# Films that contain oxygen: ionisation energy, electron affinity and band gap

The following table brings together 6 films that contain oxygen, with ionisation energy, electron affinity and band gap for each, as calculated with r2SCAN in the program VASP 6.6.1. These calculations started from structures already relaxed with PBE.

| crystal | crystal structure | film | ionisation energy (eV) | electron affinity (eV) | band gap (eV) |
|---|---|---|---|---|---|
| Li2CO3(001) | C2/c | 5.8 Å | 6.324 | 0.607 | 5.717 |
| MgO(001) | Pm-3n | 6.6 Å | 4.298 | 3.503 | 0.795 |
| Al2O3(0001) | R-3c | 8.7 Å | 6.877 | 1.395 | 5.482 |
| BaFe2P2O8(100) | P-1 | 12.1 Å | 4.441 | 4.094 | 0.347 |
| HfO2(100) | rutile | 12.1 Å | 8.051 | 3.570 | 4.481 |
| PbSb2O6(11-20) | P-31m | 10.8 Å | 7.535 | 4.818 | 2.717 |

Broadly speaking, a larger electron affinity goes hand in hand with a smaller band gap in this table. HfO2(100) and MgO(001) go against the tendency: HfO2(100) has the larger electron affinity of the two (3.570 eV against 3.503 eV), while its band gap is larger (4.481 eV against 0.795 eV).

The band gap spans a range from 0.347 eV for BaFe2P2O8(100) up to 5.717 eV for Li2CO3(001). Close as MgO(001) and HfO2(100) are in electron affinity (3.503 eV and 3.570 eV), they stand well apart in band gap: 0.795 eV for MgO(001), 4.481 eV for HfO2(100).